## Density of states near the Fermi level and Fermi velocity for a set of crystals that contain nickel

The following table covers 10 crystals that contain nickel. The density of states near the Fermi level and Fermi velocity given there were calculated in Elk 10.4.9 with LDA. For the structures themselves, I relied on an earlier relaxation with PBEsol. Unlike the other columns, the mean atomic mass is taken from the formula rather than from the calculations.

```
crystal      structure  DOS within 0.2 eV of the Fermi level (states/eV per atom)  mean Fermi velocity (×10⁵ m/s)  mean atomic mass (u)
Al2Ni           I4/mmm                                                      0.265                           7.991                    38
Al2NiPt         P4/mmm                                                      0.378                           7.646                    77
MnNiSb    half-Heusler                                                      0.266                           7.583                    78
MgInNi2        Heusler                                                      0.580                           5.811                    64
LiNi2Sn        Heusler                                                      0.598                           5.449                    61
MnNiAuGe         F-43m                                                      0.593                           4.777                    96
NiMo2         fluorite                                                      1.293                           3.525                    84
TiNi2Pt        Heusler                                                      0.720                           2.701                    90
TiNiSb    half-Heusler                                                      1.233                           2.289                    76
VNiSi     half-Heusler                                                      1.392                           1.453                    46
```

The highest density of states near the Fermi level belongs to VNiSi (1.392 states/eV per atom), and the lowest density of states near the Fermi level to Al2Ni (0.265 states/eV per atom). There is a general tendency for the Fermi velocity to be lower where the density of states near the Fermi level is higher. This does not hold for Al2NiPt and MnNiSb. The density of states near the Fermi level of Al2NiPt is higher, at 0.378 states/eV per atom against 0.266 states/eV per atom, but its Fermi velocity is higher, at 7.646 ×10⁵ m/s against 7.583 ×10⁵ m/s.